**Formation energy and lattice parameter a for a set of crystals of space group P4/mbm that contain oxygen**

Here are the formation energy and lattice parameter a I calculated for 13 crystals of space group P4/mbm that contain oxygen, using SevenNet-0 as implemented in SevenNet.

```
crystal    formation energy (eV/atom)  a (Å)
La2ScAlO6                     -3.4251   5.57
Sr2ZrSnO6                     -2.7678   5.81
Sr2ZrRuO6                     -2.5268   5.71
SrHfO3                        -3.4219   5.78
Sr2ZrPbO6                     -2.4919   5.90
LiTaO3                        -2.6612   5.42
Sr2RuSnO6                     -2.0179   5.64
Sr2HfRuO6                     -2.6050   5.67
Sr2NbRuO6                     -2.3741   5.68
NaNbO3                        -2.4368   5.57
Sr2ZrTiO6                     -3.2151   5.70
Sr2HfTiO6                     -3.2991   5.67
SrRuO3                        -1.7933   5.56
```

I looked for a link between the formation energy and the lattice parameter a, but within this table there is none that stands out.